The values of density of states near the Fermi level and mean nearest-neighbour distance in the table come from PBE calculations in CP2K 2026.2 on 9 crystals of two elements. The mean atomic mass does not come from the calculations but follows from the formula.

| crystal | DOS within 0.2 eV of the Fermi level (states/eV per atom) | mean nearest-neighbour distance (Å) | mean atomic mass (u) |
|---|---|---|---|
| GaBi (zinc blende) | 0.12 | 2.81 | 139.35 |
| LuBi (rock salt) | 0.14 | 3.12 | 191.97 |
| GaCu2 (I4/mmm) | 0.27 | 2.58 | 65.61 |
| Li3Al (I4/mmm) | 0.39 | 2.86 | 11.95 |
| PdBi (R-3m) | 0.48 | 2.93 | 157.70 |
| InPb (CsCl type) | 0.51 | 3.41 | 161.01 |
| PdSb (P6_3/mmc) | 0.73 | 2.70 | 114.09 |
| CuS (zinc blende) | 0.85 | 2.26 | 47.80 |
| NbHg (Pmma) | 0.89 | 2.93 | 146.75 |

A larger mean nearest-neighbour distance tends to go with a higher mean atomic mass in this set. An exception is Li3Al, whose mean nearest-neighbour distance of 2.86 Å is larger than that of GaCu2 (2.58 Å), while its mean atomic mass, 11.95 u, is lower than that of GaCu2, 65.61 u.